Films that contain gallium: minimum direct gap, electron affinity and ionisation energy

Below are the minimum direct gap, electron affinity and ionisation energy of 11 films that contain gallium. The values are results of r2SCAN calculations carried out with GPAW 26.7.0. The calculations used crystal structures relaxed with PBEsol.

```json
[
  {"crystal": "Ga2AsP(100)", "crystal structure": "Pmn2_1", "film": "7.9 Å", "minimum direct gap (eV)": 1.449, "electron affinity (eV)": 4.056, "ionisation energy (eV)": 5.43},
  {"crystal": "GaAs(110)", "crystal structure": "zinc blende", "film": "18.1 Å", "minimum direct gap (eV)": 1.261, "electron affinity (eV)": 4.012, "ionisation energy (eV)": 5.17},
  {"crystal": "GaAlAs2(11-20)", "crystal structure": "R3m", "film": "16.0 Å", "minimum direct gap (eV)": 1.577, "electron affinity (eV)": 4.174, "ionisation energy (eV)": 5.41},
  {"crystal": "GaN(110)", "crystal structure": "zinc blende", "film": "6.4 Å", "minimum direct gap (eV)": 2.239, "electron affinity (eV)": 3.975, "ionisation energy (eV)": 6.07},
  {"crystal": "ZnGaPS(11-20)", "crystal structure": "R3m", "film": "7.6 Å", "minimum direct gap (eV)": 2.720, "electron affinity (eV)": 3.662, "ionisation energy (eV)": 5.99},
  {"crystal": "Ga2BiSb(110)", "crystal structure": "–", "film": "9 Å, Sb at the surface", "minimum direct gap (eV)": 0.529, "electron affinity (eV)": 4.134, "ionisation energy (eV)": 4.61},
  {"crystal": "Al2GaAs3(010)", "crystal structure": "Imm2", "film": "6.0 Å", "minimum direct gap (eV)": 0.954, "electron affinity (eV)": 4.886, "ionisation energy (eV)": 5.41},
  {"crystal": "AlGaPN(11-20)", "crystal structure": "P3m1", "film": "3.5 Å", "minimum direct gap (eV)": 2.903, "electron affinity (eV)": 2.977, "ionisation energy (eV)": 5.88},
  {"crystal": "GaInP2(11-20)", "crystal structure": "P3m1", "film": "4.0 Å", "minimum direct gap (eV)": 2.227, "electron affinity (eV)": 3.741, "ionisation energy (eV)": 5.90},
  {"crystal": "Al2GaP3(100)", "crystal structure": "I-4m2", "film": "5.8 Å", "minimum direct gap (eV)": 0.851, "electron affinity (eV)": 5.126, "ionisation energy (eV)": 5.80},
  {"crystal": "Al2Ga3AsP4(010)", "crystal structure": "Cm", "film": "5.8 Å", "minimum direct gap (eV)": 0.961, "electron affinity (eV)": 5.047, "ionisation energy (eV)": 5.69}
]
```

The electron affinity and the minimum direct gap tend to change in opposite directions: crystals with a larger electron affinity mostly have a smaller minimum direct gap. Al2Ga3AsP4(010) has a larger electron affinity than Ga2BiSb(110) (5.047 eV against 4.134 eV), but its minimum direct gap is larger (0.961 eV against 0.529 eV). The same kind of exception occurs for GaAlAs2(11-20) and GaAs(110). Although GaAlAs2(11-20) has the larger electron affinity of the two (4.174 eV against 4.012 eV), its minimum direct gap is larger: 1.577 eV against 1.261 eV. The minimum direct gap ranges from 0.529 eV for Ga2BiSb(110) to 2.903 eV for AlGaPN(11-20).